## Calculated values of maximum gap near the Fermi level and change in volume per atom, point defects in crystals that contain sulfur

This table collects calculated maximum gap near the Fermi level and change in volume per atom for 10 point defects in crystals that contain sulfur. The calculations used PBE+D3(BJ) and were carried out in VASP 6.6.1.

\begin{tabular}{lrrrr}
\hline
crystal & crystal structure & defect & max. gap near the Fermi level (eV) & change in volume (\%) \\
\hline
Sn4Se3S5 & Pm & I-doped, cell of 24 atoms & 0.61 & 2.889 \\
Al2SeS & P-6m2 & Sb-doped, cell of 32 atoms & 0.41 & 1.287 \\
MoSeS & R3m & 25\% Cl, −3\% biaxial strain in the (0001) plane & 0.82 & 1.224 \\
ZrHf2SeS5 & P3m1 & I-doped, cell of 36 atoms & 0.55 & 0.848 \\
WMoS4 & P-6m2 & Sb-doped, −1\% biaxial strain in the (0001) plane, cell of 24 atoms & 0.23 & -0.022 \\
Mo3TeSe4S & Cm & Sb-doped, cell of 27 atoms & 0.52 & -0.247 \\
BiSBr & Pnma & Cd-doped, cell of 24 atoms & 1.61 & -0.687 \\
W4SeS7 & Pm & 7.14\% P & 0.61 & -0.915 \\
GaInS2 & P-6m2 & 25\% Cd & 0.62 & -1.049 \\
HfSeS & P3m1 & N-doped, cell of 27 atoms & 0.56 & -1.671 \\
\hline
\end{tabular}

At 2.889 %, the change in volume per atom of I-doped Sn4Se3S5 is the largest in the set. The change in volume per atom of N-doped HfSeS, −1.671 %, is the smallest. The data give no clear connection between change in volume per atom and maximum gap near the Fermi level.